### The electron affinity, ionisation energy and band gap of films with (100) faces compared

Here we look at 11 films with (100) faces. Their electron affinity, ionisation energy and band gap, given in the table, come from calculations with HSE06 carried out in VASP 6.6.1. We start from structures that had already been relaxed with PBEsol.

| crystal | crystal structure | film | electron affinity (eV) | ionisation energy (eV) | band gap (eV) |
|---|---|---|---|---|---|
| KLaTiO4(100) | P4/nmm | 3.8 Å | 1.315 | 6.213 | 4.898 |
| SrZnAsF(100) | – | 8 Å, As at the surface | 2.272 | 4.027 | 1.755 |
| BaCdAsF(100) | P4/nmm | 6.6 Å | 2.692 | 3.917 | 1.226 |
| ZrGeO4(100) | I-4m2 | 7.6 Å | 3.312 | 7.784 | 4.472 |
| Zn5TeSeS3(100) | Imm2 | 5.9 Å | 3.397 | 5.623 | 2.226 |
| HfTiO4(100) | C2 | 4.8 Å | 3.525 | 9.090 | 5.565 |
| GaIn2As3(100) | Imm2 | 8.4 Å | 3.630 | 5.303 | 1.672 |
| Ga2InSb2P(100) | I-4m2 | 8.5 Å | 3.966 | 4.812 | 0.846 |
| Ga4InAs5(100) | I-4 | 4.6 Å | 4.021 | 5.026 | 1.005 |
| Al4GaAs5(100) | I-4 | 9.0 Å | 4.205 | 5.276 | 1.070 |
| TiO2(100) | P4_2/mnm | 9.2 Å | 4.798 | 8.736 | 3.939 |

The ionisation energy is highest for HfTiO4(100), at 9.090 eV, and lowest for BaCdAsF(100), at 3.917 eV. Broadly speaking, the crystals with a larger band gap are also those with a higher ionisation energy, though the link is a tendency rather than a rule. SrZnAsF(100) and Al4GaAs5(100) go against this tendency. SrZnAsF(100) has the larger band gap (1.755 eV against 1.070 eV), yet its ionisation energy is lower: 4.027 eV against 5.276 eV. If we split the table, the 4 crystals that contain oxygen come to a mean ionisation energy of 7.956 eV, and the remaining ones to 4.855 eV.